Below are electronic permittivity, band gap and density for 11 crystals of space group C2/m. All numbers come from our own r2SCAN+D3(BJ) calculations in the unnamed code.

```
crystal     electronic relative permittivity  band gap (eV)  density (g/cm³)
MgP2O6                                   2.7            5.9            3.071
Si3GeO8                                  3.4            5.0            4.871
Ba2LaTaO6                                4.3            4.1            7.144
Si3CO8                                   3.9            3.7            4.111
Ba2LaNbO6                                4.5            3.6            6.236
MgAs2O6                                  3.2            3.3            4.137
Mg2GeSnO6                                3.7            3.3            5.650
In2Ge2O7                                 3.6            2.8            5.707
MgSb2O6                                  3.7            2.1            5.515
Al2GaAg3O6                               5.4            1.7            6.716
AlGa2Ag3O6                               5.5            1.4            7.043
```

The table shows the electronic permittivity mostly following the density: higher density, higher electronic permittivity. In2Ge2O7 and Si3CO8 do not fit the tendency. With the higher density (5.707 g/cm³ against 4.111 g/cm³), In2Ge2O7 still has the lower electronic permittivity (3.6 against 3.9). Down one group of the periodic table the electronic permittivity increases step by step: MgP2O6 2.7, MgAs2O6 3.2, MgSb2O6 3.7. We split the table: 4 crystals contain magnesium and average 3.3 for the electronic permittivity, the remaining ones 4.4.

The calculations say nothing about whether all these crystals can be made. Some exist only on paper.